Table of band gap, Young's modulus and bulk modulus for crystals of three elements

Using GPAW and r2SCAN+D3(BJ), we obtained the band gap, Young's modulus and bulk modulus of 16 crystals of three elements, listed in the table that follows. The mean atomic mass needs no calculation beyond the formula of each crystal.

```json
[
  {"crystal": "CsPbI3 (cubic perovskite)", "band gap (eV)": 1.58, "Young's modulus (GPa)": 21.6, "bulk modulus (GPa)": 17.7, "mean atomic mass (u)": 144},
  {"crystal": "Hg2SeS (P2_1/m)", "band gap (eV)": 1.49, "Young's modulus (GPa)": 26.4, "bulk modulus (GPa)": 22.7, "mean atomic mass (u)": 128},
  {"crystal": "Ga4Te3Se (Pm)", "band gap (eV)": 0.69, "Young's modulus (GPa)": 42.7, "bulk modulus (GPa)": 27.0, "mean atomic mass (u)": 93},
  {"crystal": "Ga4Te3S (Cm)", "band gap (eV)": 0.90, "Young's modulus (GPa)": 42.5, "bulk modulus (GPa)": 26.1, "mean atomic mass (u)": 87},
  {"crystal": "Ga2TeSe (Pm)", "band gap (eV)": 0.89, "Young's modulus (GPa)": 43.7, "bulk modulus (GPa)": 28.4, "mean atomic mass (u)": 87},
  {"crystal": "AlIn3As4 (Pmm2)", "band gap (eV)": 0.69, "Young's modulus (GPa)": 84.3, "bulk modulus (GPa)": 64.9, "mean atomic mass (u)": 84},
  {"crystal": "Ga2SeS (Cm)", "band gap (eV)": 1.67, "Young's modulus (GPa)": 53.1, "bulk modulus (GPa)": 34.6, "mean atomic mass (u)": 63},
  {"crystal": "GaInS2 (C2/m)", "band gap (eV)": 1.57, "Young's modulus (GPa)": 48.8, "bulk modulus (GPa)": 33.1, "mean atomic mass (u)": 62},
  {"crystal": "Zn2SeS (P-4m2)", "band gap (eV)": 2.26, "Young's modulus (GPa)": 87.6, "bulk modulus (GPa)": 75.4, "mean atomic mass (u)": 60},
  {"crystal": "LiZnAs (half-Heusler)", "band gap (eV)": 1.34, "Young's modulus (GPa)": 116.7, "bulk modulus (GPa)": 63.5, "mean atomic mass (u)": 49},
  {"crystal": "LiPSe2 (Cc)", "band gap (eV)": 0.96, "Young's modulus (GPa)": 43.6, "bulk modulus (GPa)": 26.5, "mean atomic mass (u)": 49},
  {"crystal": "AlBAs2 (R3m)", "band gap (eV)": 0.79, "Young's modulus (GPa)": 159.8, "bulk modulus (GPa)": 93.8, "mean atomic mass (u)": 47},
  {"crystal": "AlGa2P3 (I-4m2)", "band gap (eV)": 1.93, "Young's modulus (GPa)": 137.3, "bulk modulus (GPa)": 93.2, "mean atomic mass (u)": 43},
  {"crystal": "SiGe3S8 (I-42m)", "band gap (eV)": 1.47, "Young's modulus (GPa)": 49.7, "bulk modulus (GPa)": 35.3, "mean atomic mass (u)": 42},
  {"crystal": "Al2SeS (Cm)", "band gap (eV)": 1.80, "Young's modulus (GPa)": 36.0, "bulk modulus (GPa)": 23.8, "mean atomic mass (u)": 41},
  {"crystal": "Si3GeS8 (I-42m)", "band gap (eV)": 1.60, "Young's modulus (GPa)": 53.7, "bulk modulus (GPa)": 37.0, "mean atomic mass (u)": 34}
]
```

At the top end of the Young's modulus values sits AlBAs2 with 159.8 GPa. At the bottom end is CsPbI3 with 21.6 GPa. The Young's modulus and the bulk modulus largely go together in this set: a higher Young's modulus usually comes with a higher bulk modulus. Compare Ga2SeS and SiGe3S8. Ga2SeS has the higher Young's modulus, 53.1 GPa against 49.7 GPa, yet the bulk modulus of Ga2SeS, at 34.6 GPa, is lower than the 35.3 GPa of SiGe3S8. Of the crystals listed, 3 contain arsenic. Their Young's modulus averages 120.3 GPa, against 52.8 GPa for the remaining ones.